### Volume per atom, density and Fermi velocity for a set of crystals of space group Pmm2

We consider here 11 crystals of space group Pmm2, whose volume per atom, density and Fermi velocity were computed with PBE in VASP and are listed in the table that follows.

| crystal | volume per atom (Å³) | density (g/cm³) | mean Fermi velocity (×10⁵ m/s) |
|---|---|---|---|
| Na3Sb | 28.888 | 2.7 | 6.48 |
| Pt2SiGe | 17.375 | 11.7 | 5.56 |
| ZrWPBr | 24.839 | 6.5 | 4.92 |
| CuIrW2 | 14.678 | 17.6 | 3.96 |
| CoPtSi2 | 13.088 | 9.8 | 3.57 |
| CoPdSiGe | 13.704 | 8.1 | 3.50 |
| FeCoPd2 | 13.619 | 10.0 | 2.99 |
| Hf2SiC | 16.300 | 10.1 | 2.91 |
| NiCu2Pt | 12.731 | 12.4 | 2.71 |
| ZrVSnC | 19.008 | 6.0 | 2.62 |
| LuTiNbAl | 19.723 | 7.2 | 2.40 |

Taken as a whole, the table shows the volume per atom decreasing as the density increases, albeit not in every case. The tendency does not hold for Pt2SiGe and CoPtSi2. Although the density of Pt2SiGe is higher (11.7 g/cm³ as against 9.8 g/cm³), its volume per atom of 17.375 Å³ is larger than the 13.088 Å³ of CoPtSi2.

Pt2SiGe has the larger volume per atom, yet it is the denser of the two. The explanation lies in its heavier atoms: the mean atomic mass is 122.7 u for Pt2SiGe, against 77.5 u for CoPtSi2. Another case of this kind concerns CuIrW2 and FeCoPd2. Although the density of CuIrW2 is higher (17.6 g/cm³, as opposed to 10.0 g/cm³ for FeCoPd2), its volume per atom is larger, namely 14.678 Å³ against 13.619 Å³. With a mean atomic mass of 155.9 u, against 81.9 u for FeCoPd2, CuIrW2 is the denser crystal, and this difference in mass accounts for the result despite the larger volume per atom of CuIrW2. A mean volume per atom of 13.470 Å³ is found for the 3 crystals that contain cobalt, and one of 19.193 Å³ for the remaining crystals.

Volumes obtained with PBE tend to exceed measured ones by a small margin, so the densities come out a little low.